The band gaps shown here for 10 crystals of space group P3m1 come from revTPSS calculations run in VASP. All geometries were relaxed with PBEsol first, and the values here were calculated on those. The mean atomic mass isn't a calculated result. It follows directly from the formula.

```
crystal	band gap (eV)	mean atomic mass (u)
ZnBe3Se4	2.7	51.04
YAlGa2N4	1.8	38.92
MgSiN2	1.6	20.10
InBN2	0.8	38.41
MgGeN2	0.2	31.24
GeSn3C2	0.0	75.46
Al2PN	0.0	24.74
Co2RhRu	0.0	80.46
Ti2NbCN2	0.0	38.11
MgSnN2	0.0	42.76
```

Here the band gap falls steadily as one element moves down its group: MgSiN2 1.6 eV, MgGeN2 0.2 eV, MgSnN2 0.0 eV. Sorting by mean atomic mass doesn't bring the band gap into any clear order here.